The table below lists the lattice parameter a, density and formation energy of 10 crystals of space group Pm-3m that contain nitrogen. All values were calculated with PBEsol in the unnamed plane-wave code.

```
crystal	a (Å)	density (g/cm³)	formation energy (eV/atom)
Lu4PN3	4.916	10.80	-1.549
Ti4C3N	4.269	5.15	-1.211
Nb4CN3	4.398	8.31	-1.035
Zr4C3N	4.641	6.89	-1.225
Hf4C3N	4.582	13.19	-1.279
ThY3N4	4.938	7.65	-1.805
Ga4PN3	4.504	6.40	0.237
Lu3ZrN4	4.649	11.11	-1.962
Th3YN4	5.072	10.71	-1.708
ZnCr3N	3.768	7.31	-0.237
```

When the crystals were compared, those with a larger lattice parameter a mostly had a lower formation energy. The trend was broken by Ga4PN3 and Ti4C3N: although the lattice parameter a of Ga4PN3 (4.504 Å) was larger than that of Ti4C3N (4.269 Å), its formation energy (0.237 eV/atom) was higher than that of Ti4C3N (-1.211 eV/atom). The formation energy ranged from -1.962 eV/atom for Lu3ZrN4 to 0.237 eV/atom for Ga4PN3.